Below are calculated maximum gap near the Fermi level and substitution energy for 8 point defects in crystals that contain antimony. The calculations used rVV10 and ran in VASP 6.6.1.

```
crystal      crystal structure                      defect  max. gap near the Fermi level (eV)  substitution energy (eV)
Sb2Te3                    R-3m   B-doped, cell of 35 atoms                                 0.4                      2.04
Sb2TeSe2                   R3m  Si-doped, cell of 35 atoms                                 0.2                      0.97
Sb2S3                     Pnma  Pb-doped, cell of 40 atoms                                 1.2                      0.24
SbAsSe3                   Pnma  Sn-doped, cell of 40 atoms                                 0.2                      0.06
GeBi2Sb2Te7               P3m1  Sn-doped, cell of 36 atoms                                 0.3                     -0.09
ScGe2SbTe5                P3m1  In-doped, cell of 36 atoms                                 0.4                     -0.14
GeSb2Te2Se2                R3m  Pb-doped, cell of 28 atoms                                 0.3                     -0.50
Ge2Sb2Te5                P-3m1  Hf-doped, cell of 36 atoms                                 0.6                     -1.10
```

The substitution energy ranges from -1.10 eV for Hf-doped Ge2Sb2Te5 up to 2.04 eV for B-doped Sb2Te3. The maximum gap near the Fermi level and the substitution energy show no clear link in this table.